Calculated Fermi velocity and maximum zone-centre phonon frequency without LO shift for crystals of four elements

The table lists Fermi velocity and maximum zone-centre phonon frequency without LO shift for 8 crystals of four elements. All values were calculated with PBE in CP2K.

```
crystal           mean Fermi velocity (×10⁵ m/s)  max. phonon at Γ, no LO shift (cm⁻¹)
ZrSiCN (P4/mmm)                             10.8                                592.96
GeSnPbC (P3m1)                               6.3                                560.94
HfNbCN (P4/mmm)                              7.8                                557.56
TaNbCN (P4/mmm)                              8.7                                556.73
AlBiAsP (Pmm2)                               5.4                                378.10
MnAlCoSi (F-43m)                             3.1                                368.75
TiAgIrMo (Pmm2)                              2.7                                255.88
LiSnTeSe (R3m)                               6.3                                242.40
```

For maximum zone-centre phonon frequency without LO shift, ZrSiCN leads with 592.96 cm⁻¹. LiSnTeSe comes last with 242.40 cm⁻¹. Sorting by maximum zone-centre phonon frequency without LO shift roughly sorts by Fermi velocity too. The crystals with a higher maximum zone-centre phonon frequency without LO shift mostly show a higher Fermi velocity. GeSnPbC and TaNbCN form an exception. GeSnPbC has a higher maximum zone-centre phonon frequency without LO shift (560.94 cm⁻¹ against 556.73 cm⁻¹). Its Fermi velocity is lower all the same (6.3 ×10⁵ m/s against 8.7 ×10⁵ m/s). Another departure involves MnAlCoSi and LiSnTeSe. With 368.75 cm⁻¹, MnAlCoSi exceeds the 242.40 cm⁻¹ of LiSnTeSe in maximum zone-centre phonon frequency without LO shift. The Fermi velocity of MnAlCoSi still does not follow. At 3.1 ×10⁵ m/s, it is lower than the 6.3 ×10⁵ m/s of LiSnTeSe. A mean maximum zone-centre phonon frequency without LO shift of 567.05 cm⁻¹ holds for the 4 crystals that contain carbon. The remaining ones average 311.28 cm⁻¹. These are calculated crystals. Some have not been made and exist only on paper. The calculations do not show which can be.